### Maximum zone-centre phonon frequency without LO shift, Debye temperature and longitudinal speed of sound in crystals that contain platinum, calculated values

The table lists the maximum zone-centre phonon frequency without LO shift, Debye temperature and longitudinal speed of sound of 9 crystals that contain platinum, calculated with PBEsol in VASP.

| crystal | structure | max. phonon at Γ, no LO shift (cm⁻¹) | elastic Debye temperature (K) | longitudinal speed of sound (km/s) |
|---|---|---|---|---|
| PtRu5 | Pmmn | 264.86 | 490.8 | 6.4 |
| TaAlCoPt | P4mm | 354.58 | 388.9 | 5.2 |
| NaPt2 | cubic Laves | 247.29 | 309.6 | 4.3 |
| CuPtMo2 | Pmm2 | 237.95 | 343.4 | 5.3 |
| AuPt | WC type | 165.55 | 222.8 | 3.8 |
| NbPtSi | half-Heusler | 245.43 | 231.9 | 4.9 |
| Au8Pt | I4/mmm | 139.63 | 161.3 | 3.4 |
| LiPt3 | Cu3Au type | 385.27 | 326.2 | 4.4 |
| CsRbPtI6 | F-43m | 182.52 | 101.5 | 1.9 |

In most cases, a crystal with a higher Debye temperature also has a higher maximum zone-centre phonon frequency without LO shift. PtRu5 has a higher Debye temperature than LiPt3 (490.8 K against 326.2 K). Its maximum zone-centre phonon frequency without LO shift, at 264.86 cm⁻¹, is nevertheless lower than the 385.27 cm⁻¹ of LiPt3. At 385.27 cm⁻¹, the maximum zone-centre phonon frequency without LO shift of LiPt3 is the highest in the table. That of Au8Pt, at 139.63 cm⁻¹, is the lowest.